Each row below is one of 18 crystals that contain tantalum, with its density and formation energy as calculated by SevenNet 0.13.0 using SevenNet-0.

```
crystal	density (g/cm³)	formation energy (eV/atom)
Ta4S5O5 (P-1)	4.869	-1.66
ScTaGe2O6 (Pmm2)	5.665	-2.26
TaSi3C4 (P3m1)	5.757	-0.21
ScTaO4 (I-4m2)	5.926	-3.22
KLiTa2O6 (Pmm2)	6.468	-2.69
ScTaO4 (I4_1md)	6.584	-3.22
Ti2TaNbB8 (Pmmm)	7.075	-0.95
TaAlO4 (Cmmm)	7.108	-2.91
TaPO (P2_1/c)	8.711	-1.42
TaSi2 (P6_222)	8.942	-0.48
Ta2Nb2RuMoN6 (P-6)	10.059	-0.52
TaAlCo2 (P4/mmm)	10.394	-0.41
Ti3Ta4C7 (Cm)	10.443	-0.81
TiTa2C3 (P-3m1)	11.314	-0.77
TiTa5C6 (C2/m)	12.782	-0.71
TaWMo (I4mm)	15.280	-0.22
Ta7In (Im-3m)	15.454	0.09
Ta6PdPt (P4/mmm)	16.414	-0.20
```

There is a general trend in the table for the density to be higher where the formation energy is higher. An example that goes the other way: the formation energy of TaSi3C4 (-0.21 eV/atom) is higher than that of Ti3Ta4C7 (-0.81 eV/atom), and still TaSi3C4 has a lower density, 5.757 g/cm³ compared with 10.443 g/cm³. Ta4S5O5 likewise does not follow the tendency when set against ScTaO4 (I4_1md). With -1.66 eV/atom, its formation energy is higher than the -3.22 eV/atom of ScTaO4 (I4_1md), while its density is lower, at 4.869 g/cm³ compared with 6.584 g/cm³. Of the crystals in the table, 7 contain oxygen. Their mean density is 6.476 g/cm³, while the rest average 11.265 g/cm³. Of all entries, Ta4S5O5 has the lowest density and Ta6PdPt the highest, at 4.869 g/cm³ and 16.414 g/cm³ respectively.